**Crystals that contain sulfur: density of states at the Fermi level and formation energy**

This table brings together 6 crystals that contain sulfur and reports their density of states at the Fermi level and formation energy, which we compute with PBE in GPAW 26.7.0. We derive the mean atomic mass from the formula rather than from the calculations.

| crystal | structure | DOS at the Fermi level (states/eV per atom) | mean atomic mass (u) | formation energy (eV/atom) |
|---|---|---|---|---|
| CdHgSn2PbS5 | I4mm | 0.17 | 91.8 | -0.3715 |
| ZnCdSn2PbS5 | I4mm | 0.02 | 78.3 | -0.4422 |
| MgCdSn2PbS5 | I4mm | 0.01 | 74.2 | -0.6205 |
| Nb2S5 | Cmmm | 0.65 | 49.4 | -0.6198 |
| Nb2S5 | I4/mmm | 0.45 | 49.4 | -0.5403 |
| MoS3 | ReO3 type | 0.75 | 48.0 | -0.0127 |

MgCdSn2PbS5 has the lowest density of states at the Fermi level of the set and MoS3 the highest, with 0.01 states/eV per atom and 0.75 states/eV per atom. As a rule, the crystals with the higher mean atomic mass show the lower density of states at the Fermi level. Compare CdHgSn2PbS5 with MgCdSn2PbS5: the mean atomic mass of CdHgSn2PbS5, 91.8 u, exceeds that of MgCdSn2PbS5, 74.2 u, yet the density of states at the Fermi level of CdHgSn2PbS5, 0.17 states/eV per atom, is higher than the 0.01 states/eV per atom of MgCdSn2PbS5.